### Crystals of space group Pmmm: Fermi velocity and density of states near the Fermi level

Using FLEUR with WC, the Fermi velocity and density of states near the Fermi level were calculated for 11 crystals of space group Pmmm. The table below shows what came out. These calculations did not relax the structures themselves. The structures had already been relaxed with PBEsol. Unlike the other columns, the mean atomic mass needs no calculation of this kind. We can work it out from the formula alone.

\begin{tabular}{lrrr}
\hline
crystal & mean Fermi velocity (×10⁵ m/s) & mean atomic mass (u) & DOS within 0.2 eV of the Fermi level (states/eV per atom) \\
\hline
FeNi2Pt & 2.650 & 92 & 1.067 \\
Fe2CoPt & 2.808 & 91 & 1.129 \\
FeCoPtRh & 2.902 & 103 & 1.194 \\
TiCu2Mo & 3.672 & 68 & 0.977 \\
Ti2SiGe & 3.842 & 49 & 0.578 \\
AlRhMo & 3.903 & 75 & 1.068 \\
TiNbCu2 & 3.940 & 67 & 0.907 \\
AlCoRh & 4.033 & 63 & 0.824 \\
TiPdSi2 & 4.375 & 53 & 0.470 \\
CoNiSiGe & 4.632 & 55 & 0.581 \\
AlCuRh & 7.095 & 64 & 0.382 \\
\hline
\end{tabular}

The crystal with the highest density of states near the Fermi level is FeCoPtRh (1.194 states/eV per atom), and the one with the lowest density of states near the Fermi level is AlCuRh (0.382 states/eV per atom). The mean atomic mass and the density of states near the Fermi level tend to go together here. In most cases, a crystal whose mean atomic mass is higher also has a density of states near the Fermi level that is higher, although there can be exceptions. One exception is given by AlCuRh and Ti2SiGe, with values of mean atomic mass of 64 u and 49 u and values of density of states near the Fermi level of 0.382 states/eV per atom and 0.578 states/eV per atom. Here the crystal with the higher mean atomic mass, AlCuRh, has the lower density of states near the Fermi level. If we pick out the 3 crystals that contain iron, their mean density of states near the Fermi level comes to 1.130 states/eV per atom. The others have a mean density of states near the Fermi level of 0.723 states/eV per atom.